### Mean nearest-neighbour distance and formation energy, crystals of four elements

Entries: 9 crystals of four elements. For each, mean nearest-neighbour distance and formation energy as calculated with PET-OMat-S (UPET).

| crystal | structure | mean nearest-neighbour distance (Å) | formation energy (eV/atom) |
|---|---|---|---|
| KYTeS | R3m | 2.996 | -1.634 |
| ZrTa2IrSi4 | Pm | 2.517 | -0.472 |
| CaAl2GaAs | P3m1 | 2.637 | -0.399 |
| ZrTiTa2Si4 | Pmm2 | 2.613 | -0.380 |
| CaZrSi2As2 | Imm2 | 2.616 | -0.313 |
| LaNdB8C4 | I4/mmm | 1.777 | 0.010 |
| Ga4Sb2PN | R3m | 2.348 | 0.027 |
| GaSbAsN | Pm | 2.193 | 0.140 |
| Nb2Si2Ge3C | Fmm2 | 2.188 | 0.260 |

The highest formation energy belongs to Nb2Si2Ge3C (0.260 eV/atom) and the lowest to KYTeS (-1.634 eV/atom). In most rows a higher formation energy goes with a smaller mean nearest-neighbour distance. Counterexample: formation energy of CaZrSi2As2 is higher than that of ZrTa2IrSi4 (-0.313 eV/atom, -0.472 eV/atom), yet the mean nearest-neighbour distance of CaZrSi2As2 is larger (2.616 Å, 2.517 Å).